**Aluminium vacancies: outward shift of the neighbours, maximum shift of a host atom and defect formation energy**

Here are calculated outward shift of the neighbours, maximum shift of a host atom and defect formation energy for 11 aluminium vacancies. The calculations were done with PBEsol in VASP.

| crystal | crystal structure | defect | mean outward shift of neighbours (Å) | max. shift of a host atom (Å) | defect formation energy (eV) |
|---|---|---|---|---|---|
| AlGaRu2 | P4/mmm | Al vacancy, cell of 31 atoms | −0.050 | 0.051 | 4.44 |
| Al4InSb5 | R3m | Al vacancy (site 1 of 4), cell of 29 atoms | −0.321 | 0.358 | 2.31 |
| Al5InN6 | P2/m | Al vacancy (site 2 of 3), cell of 23 atoms | 0.136 | 0.212 | 7.16 |
| Al4CoNiRu2 | R-3m | Al vacancy (8-fold site), cell of 31 atoms | −0.032 | 0.076 | 3.70 |
| AlGa2P3 | P3m1 | Al vacancy (site 2 of 2), cell of 35 atoms | −0.210 | 0.211 | 4.80 |
| InAlSb2 | P-4m2 | Al vacancy, cell of 31 atoms | −0.370 | 0.393 | 2.38 |
| AlGa2N3 | I-4m2 | Al vacancy, cell of 29 atoms | 0.231 | 0.232 | 9.32 |
| Al7GaN8 | Pmm2 | Al vacancy (site 4 of 5), cell of 31 atoms | 0.241 | 0.250 | 9.43 |
| Ta2Al12WMo | Pmmm | Al vacancy (site 6 of 6), cell of 31 atoms | −0.057 | 0.145 | 1.28 |
| Nb2Al | P6_3/mmc | Al vacancy, cell of 35 atoms | −0.213 | 0.746 | 1.16 |
| Al4Ga2As3P3 | Pm | Al vacancy (site 2 of 4), cell of 23 atoms | −0.181 | 0.280 | 3.90 |

Sorting by defect formation energy puts the crystals roughly, but not exactly, in order of rising outward shift of the neighbours. One case against the trend: for the Al vacancy in AlGa2P3 the defect formation energy is 4.80 eV and the outward shift of the neighbours is −0.210 Å, for the Al vacancy in Al4CoNiRu2 the defect formation energy is 3.70 eV and the outward shift of the neighbours is −0.032 Å. The higher defect formation energy here comes with the smaller outward shift of the neighbours. The defect energies assume neutral defects and atoms taken from or given to the pure elements.